Calculated distance to the site's neighbours and change in volume per atom of point defects in crystals that contain aluminium

This table covers 14 point defects in crystals that contain aluminium. For each, it gives the distance to the site's neighbours and change in volume per atom. We calculated them with PBEsol in Quantum ESPRESSO.

\begin{tabular}{lrrrr}
\hline
crystal & crystal structure & defect & mean distance to neighbours (Å) & change in volume (\%) \\
\hline
InAlN2 & P3m1 & 12.5\% O, +1\% biaxial strain in the (0001) plane & 2.09 & 1.2 \\
Nb3Al & Pm-3n & Mo-doped, cell of 32 atoms & 2.96 & -0.5 \\
Sc3Al & P6\_3/mmc & 5.56\% Y & 3.15 & 1.4 \\
Sc5Al2N7 & I-4m2 & 14.3\% C & 2.11 & 2.2 \\
TiAlRu2 & Heusler & Li-doped, cell of 32 atoms & 2.65 & 0.2 \\
Cr4AlCuSe8 & F-43m & 12.5\% I & 2.69 & 3.8 \\
Y2Sc2AlN5 & R3m & S-doped, cell of 30 atoms & 2.54 & 2.9 \\
Sc3AlN4 & R-3m & 6.25\% S & 2.37 & 3.1 \\
Al5GaN6 & P3m1 & 16.7\% C & 1.99 & 2.4 \\
Al3Ru2 & I4/mmm & Pb-doped, cell of 25 atoms & 2.85 & 3.1 \\
AlIn3As4 & R3m & 6.25\% Si & 2.52 & -0.3 \\
Ti4AlN3 & P6\_3/mmc & 16.7\% Cl & 2.66 & 7.3 \\
HfZnAl4N6 & Cm & 5.56\% O & 2.14 & 0.2 \\
Al3Pt2 & P-3m1 & Ge-doped, cell of 30 atoms & 2.82 & 0.2 \\
\hline
\end{tabular}

In this table, the distance to the site's neighbours of Sc3Al with 5.56% Y is the largest, at 3.15 Å. That of Al5GaN6 with 16.7% C is the smallest, at 1.99 Å. Knowing the change in volume per atom of a crystal here says little about its distance to the site's neighbours. The mean distance to the site's neighbours is 2.27 Å for the 7 crystals that contain nitrogen. It is 2.81 Å for the remaining ones.